The table lists 10 crystals that contain tungsten together with their elastic constant C12 and maximum zone-centre phonon frequency without LO shift, as calculated with rVV10 in the unnamed code.

| crystal | C12 (GPa) | max. phonon at Γ, no LO shift (cm⁻¹) |
|---|---|---|
| W2Te3Se (P3m1) | 27.6 | 258 |
| W4Te5S3 (P3m1) | 31.1 | 367 |
| WSe2 (R3m) | 38.5 | 287 |
| NbW3Se8 (P-6m2) | 41.4 | 302 |
| TaWSe4 (P-3m1) | 46.1 | 279 |
| TaW3Se2S6 (P3m1) | 53.7 | 402 |
| WMo3S8 (P-6m2) | 54.6 | 446 |
| NbWMo2S8 (P-6m2) | 57.8 | 433 |
| TaWS4 (P-6m2) | 60.2 | 398 |
| W2MoO6 (P3m1) | 167.2 | 697 |

At the top end of the elastic constant C12 column is W2MoO6 (167.2 GPa), and at the bottom end is W2Te3Se (27.6 GPa). Where the maximum zone-centre phonon frequency without LO shift is higher, the elastic constant C12 is usually higher too.

A case that breaks the pattern is W4Te5S3 next to TaWSe4. Its maximum zone-centre phonon frequency without LO shift is higher, 367 cm⁻¹ compared with 279 cm⁻¹, and still its elastic constant C12 is lower, 31.1 GPa compared with 46.1 GPa. The 3 crystals that contain molybdenum have a mean elastic constant C12 of 93.2 GPa, compared with 42.7 GPa for the rest.